**A table of surface energy, work function and mean nearest-neighbour distance for films with (100) faces that contain antimony**

We calculated the surface energy, work function and mean nearest-neighbour distance of 11 films with (100) faces that contain antimony with PBEsol, using GPAW 26.7.0, and collect the results here.

| crystal | crystal structure | film | surface energy (J/m²) | work function (eV) | mean nearest-neighbour distance (Å) |
|---|---|---|---|---|---|
| Ca2Sb(100) | I4/mmm | 7.1 Å | 0.698 | 3.0 | 3.1672 |
| Sr4BiSb(100) | I4mm | 10.0 Å | 0.494 | 2.4 | 3.3206 |
| GaSb(100) | I-4m2 | 16.4 Å | 0.476 | 4.2 | 2.7929 |
| InFe2Sb(100) | P2_1 | 5.0 Å | 0.732 | 4.3 | 2.4700 |
| LaSbTe(100) | P4/nmm | 6.5 Å | 0.999 | 4.3 | 3.1091 |
| TiGeSb(100) | P4/nmm | 9.2 Å | 1.482 | 4.3 | 2.6973 |
| Ga3SbAs2(100) | I-4m2 | 6.2 Å | 0.657 | 4.8 | 2.4991 |
| TiGaSb(100) | Fdd2 | 6.6 Å | 1.421 | 4.2 | 2.6677 |
| RbMnSb(100) | P4/nmm | 11.5 Å | 0.415 | 2.5 | 2.9259 |
| Cu2Sb(100) | P4/nmm | 4.0 Å | 0.884 | 4.9 | 2.5034 |
| Ga3Sb2As(100) | Imm2 | 6.3 Å | 0.614 | 4.8 | 2.5269 |

In general, crystals with a larger work function have a smaller mean nearest-neighbour distance, although the relation is only approximate. The trend does not hold for LaSbTe(100) and TiGaSb(100). With 4.3 eV against 4.2 eV, LaSbTe(100) has the larger work function, and still its mean nearest-neighbour distance, at 3.1091 Å, is larger than that of TiGaSb(100), at 2.6677 Å. The mean nearest-neighbour distance is largest for Sr4BiSb(100), with 3.3206 Å, and smallest for InFe2Sb(100), with 2.4700 Å.